I ran PBE calculations in VASP 6.6.1 for 9 crystals that contain lithium, and the table below gives the minimum direct gap and effective hole mass that came out of them.

| crystal | structure | minimum direct gap (eV) | hole mass (mₑ) |
|---|---|---|---|
| Li4AuF5 | R-3m | 1.1 | 0.89 |
| KLiAu2S2 | Amm2 | 2.1 | 1.05 |
| LiAgCO3 | Pm | 2.5 | 1.16 |
| Li4AgI5 | I4/mmm | 2.7 | 0.45 |
| LiScZrHfO6 | I-4 | 3.1 | 1.27 |
| LiAgBrCl | P4/mmm | 3.2 | 0.57 |
| Na4LiH5 | I4/mmm | 3.9 | 0.81 |
| CaLi2I4 | P-42m | 4.1 | 1.74 |
| Li4BrCl3 | R-3m | 5.1 | 0.89 |

No crystal in the table has a minimum direct gap above that of Li4BrCl3, which is 5.1 eV, or below that of Li4AuF5, which is 1.1 eV. In this set of crystals, knowing the effective hole mass tells you little about the minimum direct gap.